# Table of volume per atom and minimum direct gap for crystals of two elements

I used CP2K 2026.2 with optB88-vdW to calculate the volume per atom and minimum direct gap for 15 crystals of two elements. The table gives the values I obtained. Unlike the other columns, the mean atomic mass comes from the formula and not from the calculations.

```
crystal	mean atomic mass (u)	volume per atom (Å³)	minimum direct gap (eV)
SiO2 (P6_222)	20.0	13.81	6.48
SF6 (Im-3m)	20.9	13.48	5.34
AlCl3 (C2/m)	33.3	22.14	5.10
CaC2 (I4/mmm)	21.4	15.87	2.53
Nb2O5 (P2/m)	38.0	14.16	2.37
Na2O (antifluorite)	20.7	14.03	2.03
CrO3 (Ama2)	25.0	14.33	1.98
SnCl4 (P2/c)	52.1	26.95	1.87
SnO2 (Fd-3m)	50.2	29.49	1.29
BP (Fmm2)	20.9	16.66	0.94
SrS3 (Aea2)	46.0	25.08	0.90
BP (P-6m2)	20.9	16.34	0.87
In2O3 (R3m)	55.5	14.04	0.68
CdTe (zinc blende)	120.0	36.67	0.47
P2Se5 (Fdd2)	65.3	28.90	0.29
```

I found the largest volume per atom for CdTe, at 36.67 Å³, while the smallest belongs to SF6, at 13.48 Å³. Crystals with a higher mean atomic mass mostly have a larger volume per atom as well, though this is a tendency and not a strict rule.

I noticed at least one case that does not fit. With 55.5 u, the mean atomic mass of In2O3 is higher than the 33.3 u of AlCl3, but the volume per atom of In2O3 is smaller, at 14.04 Å³ against 22.14 Å³. The comparison of Nb2O5 with BP (Fmm2) breaks the tendency too: Nb2O5 has a higher mean atomic mass, 38.0 u rather than 20.9 u, but a volume per atom that is smaller, 14.16 Å³ rather than 16.66 Å³.